Table of formation energy and net spin moment per atom for crystals that contain selenium

We calculate the formation energy and net spin moment per atom of 8 crystals that contain selenium with PBE, using Quantum ESPRESSO, and collect the results in the table below.

| crystal | structure | formation energy (eV/atom) | net moment per atom (μB) |
|---|---|---|---|
| MnHg5Te4Se2 | Cm | -0.173 | 0.41 |
| KLaRu2Se6 | P4/mmm | -0.586 | 0.25 |
| MnCdSe2 | R-3m | -0.425 | 0.00 |
| MnCd5Te4Se2 | Cm | -0.457 | 0.42 |
| CrAgSe2 | R3m | -0.360 | 0.75 |
| TaV2MoSe6 | R3 | -0.563 | 0.31 |
| KCrSeS | R3m | -0.886 | 0.75 |
| Zr2FeSe2S2 | Cm | -1.210 | 0.29 |

The formation energy is highest for MnHg5Te4Se2, at -0.173 eV/atom, and lowest for Zr2FeSe2S2, at -1.210 eV/atom. The net spin moment per atom goes up and down with no clear dependence on the formation energy.